Calculated values of electron affinity, ionisation energy and minimum direct gap for films that contain germanium

The table lists the electron affinity, ionisation energy and minimum direct gap of 8 films that contain germanium, calculated with RPBE in VASP. The geometries used here were taken from earlier relaxations with PBE.

| crystal | crystal structure | film | electron affinity (eV) | ionisation energy (eV) | minimum direct gap (eV) |
|---|---|---|---|---|---|
| BeGeAs2(11-20) | R3m | 9.7 Å | 4.713 | 4.932 | 0.2 |
| Si2GeC(100) | Pmn2_1 | 8.6 Å | 4.263 | 4.667 | 0.8 |
| SiGe2Pb(11-20) | R3m | 4.2 Å | 4.199 | 4.628 | 0.7 |
| GeSn2C(11-20) | R3m | 7.9 Å | 3.903 | 4.112 | 0.4 |
| Ge3Sn(11-20) | R3m | 8.5 Å, H-capped | 3.719 | 4.450 | 0.8 |
| Si3GeSn2(100) | Imm2 | 4.2 Å, H-capped | 3.426 | 4.783 | 1.4 |
| SiGe(110) | zinc blende | 11.9 Å, H-capped | 3.380 | 4.479 | 1.1 |
| Si3Ge(010) | P2_1/m | 5.8 Å, H-capped | 2.986 | 5.123 | 2.5 |

The electron affinity ranged from 2.986 eV for Si3Ge(010) to 4.713 eV for BeGeAs2(11-20). The minimum direct gap tended to be smaller where the electron affinity was larger, with some exceptions. The trend was broken by Si2GeC(100) and GeSn2C(11-20): although the electron affinity was larger for Si2GeC(100) (4.263 eV) than for GeSn2C(11-20) (3.903 eV), the minimum direct gap of Si2GeC(100) was larger, at 0.8 eV against 0.4 eV.